### Transverse speed of sound and maximum zone-centre phonon frequency without LO shift of crystals of two elements

This table reports calculated transverse speed of sound and maximum zone-centre phonon frequency without LO shift for 12 crystals of two elements. The calculations were made with PBE in the unnamed code.

```
crystal             transverse speed of sound (km/s)  max. phonon at Γ, no LO shift (cm⁻¹)
SiO2 (P4_12_12)                                  4.4                                1166.3
TiO2 (P2_1/c)                                    4.2                                 760.5
MgB2 (P6/mmm)                                    6.6                                 688.1
TcO3 (ReO3 type)                                 5.1                                 619.7
Si9Ge5 (R3m)                                     4.1                                 482.0
FeSi (P2_13)                                     4.7                                 462.3
CoSi (P2_13)                                     4.2                                 420.9
RuSb2 (Pnnm)                                     3.0                                 234.1
Nb2W3 (Fmmm)                                     2.6                                 223.6
RuTe2 (Pa-3)                                     3.0                                 222.1
LuGa3 (Cu3Au type)                               2.1                                 175.5
NbIr3 (Cu3Au type)                               3.3                                 162.8
```

Of the crystals in the table, MgB2 has the highest transverse speed of sound (6.6 km/s) and LuGa3 the lowest (2.1 km/s). Crystals with a higher transverse speed of sound mostly have a higher maximum zone-centre phonon frequency without LO shift as well. The tendency does not hold for NbIr3 and Nb2W3. The transverse speed of sound is 3.3 km/s for NbIr3 and 2.6 km/s for Nb2W3, so it is higher for NbIr3, whereas the maximum zone-centre phonon frequency without LO shift of NbIr3 (162.8 cm⁻¹) is lower than that of Nb2W3 (223.6 cm⁻¹).